The minimum direct gaps given here for 9 crystals that contain oxygen were obtained by calculation, using PBEsol as implemented in SIESTA 5.4.2. The crystal structures had been relaxed with r2SCAN before these calculations were made. Please keep in mind that the mean atomic mass follows from the formula alone and did not come out of the calculations.

| crystal | structure | mean atomic mass (u) | minimum direct gap (eV) |
|---|---|---|---|
| Li3VO4 | Pnma | 16.97 | 3.922 |
| Na3PO4 | Pnma | 20.49 | 3.881 |
| TiSiO4 | P2 | 23.32 | 3.976 |
| SrCaTi2O6 | P4mm | 31.94 | 2.229 |
| LaScSi2O7 | C2 | 32.00 | 4.765 |
| SrAl2SnO6 | R32 | 35.63 | 0.744 |
| ZrHf2TiO8 | C222 | 52.01 | 2.938 |
| ZrHfO4 | Pmmn | 55.62 | 4.130 |
| Ta8Ag2O21 | C2/m | 64.49 | 2.297 |

Of all crystals in the table, LaScSi2O7 has the largest minimum direct gap (4.765 eV) and SrAl2SnO6 the smallest (0.744 eV). There is no clear connection between the mean atomic mass and the minimum direct gap among these crystals. SrCaTi2O6 and LaScSi2O7 are a useful pair to compare. Their mean atomic mass is nearly equal, 31.94 u and 32.00 u, while the minimum direct gap differs clearly, 2.229 eV and 4.765 eV.